# Results for sheets that contain selenium: density of states near the Fermi level and work function

Entries: 10 sheets that contain selenium. Columns: density of states near the Fermi level and work function, as calculated with LDA in PySCF. The crystal structures had been relaxed with PBE+D3(BJ) before these calculations.

```
crystal                       form  DOS within 0.2 eV of the Fermi level (states/eV per atom)  work function (eV)
GeSe2      turned 180°, Se over Se                                                      0.325                 5.8
NbSe2      turned 180°, Se over Se                                                      0.882                 5.8
TiSnSe4               single layer                                                      0.217                 5.9
HfTaSe4                   2 layers                                                      0.348                 5.0
ZrTeSe     turned 180°, Se over Te                                                      0.239                 5.2
NbMoSe2S2                 2 layers                                                      0.434                 5.9
TaSe2                     2 layers                                                      0.787                 5.5
TaSnSe4                   2 layers                                                      0.380                 5.5
Mo3Se4                    2 layers                                                      0.565                 4.8
TaWSe4                    2 layers                                                      0.522                 5.5
```

This table shows no consistent relation between the density of states near the Fermi level and the work function.